The table below lists the Young's modulus, density and transverse speed of sound of 10 crystals that contain nitrogen, all calculated with PBE in CP2K.

| crystal | structure | Young's modulus (GPa) | density (g/cm³) | transverse speed of sound (km/s) |
|---|---|---|---|---|
| GaIn2AsN2 | Imm2 | 116.6 | 6.07 | 2.7 |
| Hf3InN4 | Pm-3m | 285.9 | 12.10 | 3.0 |
| MgSnN2 | R3m | 140.0 | 4.79 | 3.4 |
| GaN | zinc blende | 252.2 | 5.84 | 4.1 |
| ScInN2 | P4/mmm | 276.9 | 6.29 | 4.2 |
| GaN | wurtzite | 256.8 | 5.84 | 4.2 |
| Al2GaInN4 | P-4m2 | 231.1 | 5.01 | 4.3 |
| GaN | rock salt | 335.2 | 7.07 | 4.4 |
| YN | rock salt | 286.8 | 5.76 | 4.6 |
| CrN | I4/mmm | 394.1 | 6.11 | 5.1 |

Sorting the table by transverse speed of sound shows the Young's modulus mostly rising with it, so crystals with a higher transverse speed of sound usually have a higher Young's modulus. Al2GaInN4 and Hf3InN4 break the pattern: Al2GaInN4 has the higher transverse speed of sound of the two (4.3 km/s versus 3.0 km/s), and still its Young's modulus (231.1 GPa) is lower than that of Hf3InN4 (285.9 GPa). The transverse speed of sound ranges from 2.7 km/s for GaIn2AsN2 up to 5.1 km/s for CrN.

PBE usually gives volumes slightly larger than measured, and so densities that are slightly too low.